**Crystals of space group Immm compared by lattice parameter b, lattice parameter c and Fermi velocity**

For 6 crystals of space group Immm, the lattice parameter b, lattice parameter c and Fermi velocity were calculated with PBE using SIESTA, and the results are collected below.

\begin{tabular}{lrrr}
\hline
crystal & b (Å) & c (Å) & mean Fermi velocity (×10⁵ m/s) \\
\hline
Ag2Pd & 4.0509 & 8.67 & 10.2 \\
Pt2W & 3.9822 & 8.35 & 5.4 \\
Pt2Ir & 3.9078 & 8.33 & 3.5 \\
Ni2Mo & 3.6555 & 7.70 & 3.7 \\
VNi2 & 3.5503 & 7.62 & 3.3 \\
GaSb & 5.2807 & 5.81 & 12.0 \\
\hline
\end{tabular}

Crystals with a larger lattice parameter b mostly have a higher Fermi velocity as well. It does not hold for Pt2Ir and Ni2Mo. Here the crystal with the larger lattice parameter b, Pt2Ir (3.9078 Å against 3.6555 Å), is also the one whose Fermi velocity is lower (3.5 ×10⁵ m/s against 3.7 ×10⁵ m/s). Although the lattice parameter b is almost the same for Ag2Pd and Pt2W, at 4.0509 Å and 3.9822 Å, the Fermi velocity differs clearly: 10.2 ×10⁵ m/s against 5.4 ×10⁵ m/s. The Fermi velocity ranges from 3.3 ×10⁵ m/s for VNi2 up to 12.0 ×10⁵ m/s for GaSb.